We report the density and lattice parameter a of 6 crystals of space group I4_1md that contain silicon, calculated at the PBEsol level with Quantum ESPRESSO. The mean atomic mass is not a calculated result but follows from the formula.

| crystal | density (g/cm³) | mean atomic mass (u) | a (Å) |
|---|---|---|---|
| RuSiO4 | 5.89 | 32.2 | 6.125 |
| SiGeO4 | 5.28 | 27.5 | 6.102 |
| HfSiO4 | 7.35 | 45.1 | 6.394 |
| SiPbO4 | 7.57 | 49.9 | 6.568 |
| LaAlSi | 4.83 | 64.7 | 4.270 |
| TiSiO4 | 4.26 | 23.3 | 6.181 |

In general, lattice parameter a and density rise together in this set. An exception is TiSiO4, whose lattice parameter a of 6.181 Å exceeds that of SiGeO4 (6.102 Å), yet whose density (4.26 g/cm³) is lower than that of SiGeO4 (5.28 g/cm³). With 6.568 Å, the lattice parameter a of SiPbO4 is the largest in the set. At the other end, LaAlSi has 4.270 Å.